For this part of the report we calculated the Fermi velocity and density of states near the Fermi level of 7 crystals of space group P4/mmm using PW91 in PySCF 2.15.1, and the results are collected in the table. Before these calculations, the crystal structures had been relaxed with PBEsol. Only the mean atomic mass is not a calculated result here. It follows from the formula alone.

```json
[
  {"crystal": "NiMo", "mean Fermi velocity (×10⁵ m/s)": 3.936, "mean atomic mass (u)": 77, "DOS within 0.2 eV of the Fermi level (states/eV per atom)": 1.052},
  {"crystal": "AlGaRu2", "mean Fermi velocity (×10⁵ m/s)": 4.517, "mean atomic mass (u)": 75, "DOS within 0.2 eV of the Fermi level (states/eV per atom)": 0.842},
  {"crystal": "TiTaCN", "mean Fermi velocity (×10⁵ m/s)": 7.918, "mean atomic mass (u)": 64, "DOS within 0.2 eV of the Fermi level (states/eV per atom)": 0.343},
  {"crystal": "HfTiCN", "mean Fermi velocity (×10⁵ m/s)": 6.867, "mean atomic mass (u)": 63, "DOS within 0.2 eV of the Fermi level (states/eV per atom)": 0.281},
  {"crystal": "FeNi", "mean Fermi velocity (×10⁵ m/s)": 4.808, "mean atomic mass (u)": 57, "DOS within 0.2 eV of the Fermi level (states/eV per atom)": 0.591},
  {"crystal": "NbCrN2", "mean Fermi velocity (×10⁵ m/s)": 6.088, "mean atomic mass (u)": 43, "DOS within 0.2 eV of the Fermi level (states/eV per atom)": 0.443},
  {"crystal": "TiNbCN", "mean Fermi velocity (×10⁵ m/s)": 7.491, "mean atomic mass (u)": 42, "DOS within 0.2 eV of the Fermi level (states/eV per atom)": 0.365}
]
```

Looking at the density of states near the Fermi level, the two ends are NiMo (1.052 states/eV per atom) and HfTiCN (0.281 states/eV per atom). In general, the density of states near the Fermi level goes down as the Fermi velocity goes up, although not in every case. This does not hold for TiTaCN and HfTiCN, though: the Fermi velocity of TiTaCN is higher (7.918 ×10⁵ m/s compared with 6.867 ×10⁵ m/s), yet its density of states near the Fermi level is higher than that of HfTiCN (0.343 states/eV per atom compared with 0.281 states/eV per atom). On average, the density of states near the Fermi level is 0.358 states/eV per atom for the 4 crystals that contain nitrogen and 0.828 states/eV per atom for the rest.